# Calculated volume per atom and minimum direct gap of crystals that contain nitrogen

This page collects calculated volume per atom and minimum direct gap for 10 crystals that contain nitrogen. The calculations used r2SCAN as implemented in the unnamed plane-wave code.

```
crystal,volume per atom (Å³),minimum direct gap (eV)
Au4N3Cl3 (C2),18.61,0.59
GaInN2 (Cm),13.38,0.81
GeSn2N4 (P2_1/m),15.17,0.98
ZnWN2 (P6_3/mmc),9.83,1.80
Sc3AlN4 (Pm),12.58,2.02
ScGaInN3 (C2/c),11.22,2.22
TiSiN2O (P2_1),14.04,2.88
LiGe2N3 (Cmc2_1),11.06,3.48
Si3N4 (Fd-3m),8.25,4.05
Si2GeN4 (P1),11.06,4.40
```

The volume per atom is largest for Au4N3Cl3 and smallest for Si3N4, with values of 18.61 Å³ and 8.25 Å³. The minimum direct gap mostly runs against the volume per atom. A crystal whose volume per atom is larger usually has a smaller minimum direct gap. Compare TiSiN2O and ZnWN2: the volume per atom of TiSiN2O is larger (14.04 Å³ against 9.83 Å³), while its minimum direct gap of 2.88 eV is larger than the 1.80 eV of ZnWN2. Similar volumes per atom do not imply similar minimum direct gaps: ScGaInN3 and Si2GeN4 have volumes per atom of 11.22 Å³ and 11.06 Å³ but minimum direct gaps of 2.22 eV and 4.40 eV.